### Calculated change in volume per atom, distance to the site's neighbours and substitution energy for point defects in crystals that contain aluminium

For each of 11 point defects in crystals that contain aluminium, the change in volume per atom, distance to the site's neighbours and substitution energy were calculated with MACE-MPA-0, using MACE, and are entered in the table.

```
crystal,crystal structure,defect,change in volume (%),mean distance to neighbours (Å),substitution energy (eV)
Al3BAs4,P3m1,"O-doped, cell of 32 atoms",-4.6,2.08,-2.51
Hf3AlN,Cmcm,"O-doped, cell of 30 atoms",-0.1,2.28,-1.41
Al,I4/mmm,"V-doped, cell of 36 atoms",-1.4,2.79,-0.66
Al3InC3,P-6m2,"Sn-doped, cell of 28 atoms",0.3,2.06,-0.31
AlP,Imm2,"As-doped, −1% biaxial strain in the (110) plane, cell of 32 atoms",0.4,2.43,0.35
GaAl3As4,Cm,"Si-doped, cell of 32 atoms",-1.3,2.41,0.72
NbAlFe2,Heusler,"W-doped, cell of 32 atoms",-0.6,2.54,0.80
Al5GaAs6,Cm,"Si-doped, cell of 36 atoms",0.3,2.45,1.59
Al4C3,R-3m,"As-doped, cell of 63 atoms",2.8,2.34,1.77
AlGa2InO6,Cm,"Zn-doped, cell of 40 atoms",0.5,2.02,1.95
AlInCdO4,Imma,"P-doped, cell of 28 atoms",3.7,2.37,5.60
```

Range of change in volume per atom: from -4.6 % for O-doped Al3BAs4 up to 3.7 % for P-doped AlInCdO4. There is a general tendency here for a larger change in volume per atom to go with a higher substitution energy. The trend fails for Sn-doped Al3InC3 and W-doped NbAlFe2. Although the change in volume per atom of Sn-doped Al3InC3 is larger (0.3 %, against -0.6 %), its substitution energy is lower, at -0.31 eV against 0.80 eV. The 3 crystals that contain arsenic have a mean change in volume per atom of -1.9 %, the others one of 0.7 %.